For 13 crystals that contain silicon, the table gives the minimum direct gaps as calculated with PBE in VASP 6.6.1. A relaxation with PBEsol provides the crystal structures used here. Unlike the other columns, the mean atomic mass comes directly from the formula rather than from the calculations.

```
crystal           minimum direct gap (eV)  mean atomic mass (u)
SiGe4 (Imma)                        0.310                  63.7
SrGaSiH (P3m1)                      1.205                  46.6
Si2Ge (C2/m)                        0.633                  42.9
HfSi2N4 (P2_1/m)                    2.308                  41.5
SnSiO4 (P2_1)                       3.189                  35.1
Si3Ge2C3 (Fmm2)                     0.523                  33.2
SiGe3O8 (C2)                        3.802                  31.2
Si2SnO6 (C222)                      3.340                  30.1
SiGeO4 (I4_1md)                     3.069                  27.5
Si2GeN4 (P1)                        3.822                  26.4
Si3N4 (P31c)                        4.750                  20.0
SiO2 (Ima2)                         5.926                  20.0
Si2CO6 (C222)                       6.013                  18.2
```

The data show a broad trend in which the minimum direct gap is smaller where the mean atomic mass is higher. The tendency does not hold for SrGaSiH and Si3Ge2C3. With a mean atomic mass of 46.6 u, SrGaSiH exceeds Si3Ge2C3 (33.2 u) in this respect, but its minimum direct gap of 1.205 eV is larger than that of Si3Ge2C3, which is 0.523 eV.

SiGe3O8 and SiGeO4 form a further counterexample. Although SiGe3O8 has the higher mean atomic mass (31.2 u versus 27.5 u), it has a larger minimum direct gap, with 3.802 eV against 3.069 eV for SiGeO4. The mean minimum direct gap is 4.223 eV among the 6 crystals that contain oxygen and 1.936 eV among the others. The largest minimum direct gap belongs to Si2CO6, with 6.013 eV. At the other end, the minimum direct gap of SiGe4 is smallest, with 0.310 eV.